Data: density of states near the Fermi level and Fermi velocity of crystals that contain platinum

Below are density of states near the Fermi level and Fermi velocity for 8 crystals that contain platinum. The values were computed with PBE, using Elk. The calculations use structures relaxed earlier with PBE+D3(BJ). The mean atomic mass is not a calculated result. It follows from the formula.

| crystal | structure | mean atomic mass (u) | DOS within 0.2 eV of the Fermi level (states/eV per atom) | mean Fermi velocity (×10⁵ m/s) |
|---|---|---|---|---|
| PtBi2 | I4/mmm | 204 | 0.44 | 7.819 |
| PtPb2 | I4/mmm | 203 | 0.60 | 7.503 |
| PtTe2 | CdI2 type | 150 | 0.42 | 5.962 |
| PtSb2 | I4/mmm | 146 | 0.43 | 7.477 |
| PtSn2 | I4/mmm | 144 | 0.53 | 8.483 |
| PtTeSe | P3m1 | 134 | 0.33 | 5.212 |
| PtSe2 | CdI2 type | 118 | 0.24 | 4.735 |
| PtAs2 | I4/mmm | 115 | 0.45 | 6.891 |

PtSn2 has the highest Fermi velocity in the table (8.483 ×10⁵ m/s), PtSe2 the lowest (4.735 ×10⁵ m/s). As a tendency, Fermi velocity is higher in crystals whose density of states near the Fermi level is higher.

One exception: PtPb2, with density of states near the Fermi level 0.60 states/eV per atom, has a Fermi velocity of 7.503 ×10⁵ m/s, while PtBi2, with density of states near the Fermi level 0.44 states/eV per atom, has 7.819 ×10⁵ m/s. So PtPb2 has the higher density of states near the Fermi level but its Fermi velocity is lower. With only one element changing down its group, the Fermi velocity grows at each step (PtAs2 6.891 ×10⁵ m/s, PtSb2 7.477 ×10⁵ m/s, PtBi2 7.819 ×10⁵ m/s).